Values of maximum atomic spin moments in a set of crystals of four elements

The table lists the maximum atomic spin moments of 8 crystals of four elements, calculated with PBEsol in FLEUR MaX-R8.1. Before the property calculations, each structure was relaxed with PBE. The mean atomic mass was obtained from the formula of each crystal, not calculated.

```
crystal,structure,mean atomic mass (u),max. spin moment of an atom (μB)
Fe2Ni3Pd2Ru,Pmm2,75,3.1
ZrTiCr2N4,P4/mmm,37,2.4
Fe2Ni8PdPt,P2/m,74,3.0
TaFePb2O6,Fm-3m,75,3.9
AlCoCuPt,P4mm,86,1.0
TiMn2Co4Sb,P4/nmm,64,3.4
Rb2LiFeF6,P-3m1,35,4.0
Ba2NbRuO6,Fm-3m,56,0.7
```

Rb2LiFeF6 has the largest maximum atomic spin moment (4.0 μB) and Ba2NbRuO6 the smallest maximum atomic spin moment (0.7 μB). Compared across the table, maximum atomic spin moment and mean atomic mass follow no evident pattern. A mean maximum atomic spin moment of 3.5 μB holds for the 4 crystals that contain iron, compared with 1.9 μB for the remaining ones.